# Table of defect formation energy, maximum shift of a host atom and outward shift of the neighbours: point defects in crystals that contain antimony

The table lists 15 point defects in crystals that contain antimony with their defect formation energy, maximum shift of a host atom and outward shift of the neighbours, all calculated with MACE-MPA-0 in MACE.

\begin{tabular}{lrrrrr}
\hline
crystal & crystal structure & defect & defect formation energy (eV) & max. shift of a host atom (Å) & mean outward shift of neighbours (Å) \\
\hline
GaBSb2 & R3m & Sb-on-B antisite, cell of 28 atoms & -0.752 & 0.55 & 0.48 \\
AuSb2 & Pa-3 & Sb-on-Au antisite, cell of 24 atoms & 1.009 & 0.19 & 0.18 \\
CdCuSb & half-Heusler & Cd-on-Cu antisite, cell of 24 atoms & 0.527 & 0.16 & 0.14 \\
ScSb & rock salt & Sc-on-Sb antisite, cell of 32 atoms & 5.471 & 0.93 & 0.11 \\
Ru2SbP & Pmn2\_1 & Sb-on-Ru antisite (11-fold site), cell of 32 atoms & 1.942 & 0.40 & 0.10 \\
GeSb2Te3Se & – & Se-on-Sb antisite (site 1 of 2), sheet, cell of 28 atoms & 1.049 & 0.15 & 0.08 \\
Al4SbAsP2 & Cm & As-on-P antisite (site 2 of 2), cell of 32 atoms & 0.192 & 0.08 & 0.07 \\
Sr2GaSbO6 & I4/m & O vacancy (4-fold site), cell of 39 atoms & 3.523 & 0.24 & 0.02 \\
AlInSbP & P-4m2 & In-on-Sb antisite, cell of 32 atoms & 1.130 & 0.12 & -0.01 \\
Cu3SbS4 & I-42m & Cu vacancy (site 1 of 2), cell of 31 atoms & 0.677 & 0.06 & -0.03 \\
SrZn2Sb2 & P-3m1 & Sr vacancy, cell of 29 atoms & 2.895 & 0.11 & -0.07 \\
BiSb3Te3Se3 & – & Se vacancy (next to 1 Bi and 5 Sb), sheet, cell of 19 atoms & 1.350 & 0.27 & -0.14 \\
In2SbP & R3m & P-on-Sb antisite, cell of 28 atoms & -0.323 & 0.22 & -0.21 \\
GaSb3Te2Se4 & – & Sb vacancy (site 2 of 3), sheet, cell of 19 atoms & 1.001 & 0.93 & -0.25 \\
Al2SbAs & R3m & Al vacancy (next to 1 As and 3 Sb), cell of 27 atoms & 1.745 & 0.40 & -0.33 \\
\hline
\end{tabular}

Taking only the 3 crystals that contain gallium, the mean maximum shift of a host atom comes to 0.57 Å, against 0.26 Å for the remaining ones. There is no clear connection here between the maximum shift of a host atom and the defect formation energy.

Defect energies are given for neutral defects, with atoms exchanged with the pure elements.